The density of states near the Fermi level, Fermi velocity and lattice parameter a of crystals of the NiAs type

For 8 crystals of the NiAs type, we calculated the density of states near the Fermi level, Fermi velocity and lattice parameter a with PW91, using Quantum ESPRESSO. The results are collected in the table that follows. The mean atomic mass was not computed in the calculations but derived from the formula.

```
crystal  DOS within 0.2 eV of the Fermi level (states/eV per atom)  mean Fermi velocity (×10⁵ m/s)  a (Å)  mean atomic mass (u)
CuBi                                                          0.41                           8.614  4.416                   136
CuSn                                                          0.33                          11.045  4.196                    91
NbS                                                           1.33                           2.849  3.325                    62
NbP                                                           0.67                           3.539  3.440                    62
NbN                                                           0.21                           4.478  2.983                    53
NbC                                                           0.48                           4.246  3.118                    52
AlCu                                                          0.43                           9.494  3.846                    45
BAs                                                           0.32                          11.047  3.272                    43
```

Of all the crystals in the table, BAs has the highest Fermi velocity, at 11.047 ×10⁵ m/s, and NbS has the lowest, at 2.849 ×10⁵ m/s. The density of states near the Fermi level and the Fermi velocity are broadly linked in an inverse way, in that crystals with a higher density of states near the Fermi level mostly show a lower Fermi velocity. Compare CuSn and NbN: the density of states near the Fermi level is higher for CuSn (0.33 states/eV per atom, against 0.21 states/eV per atom), while the Fermi velocity is higher (11.045 ×10⁵ m/s, against 4.478 ×10⁵ m/s).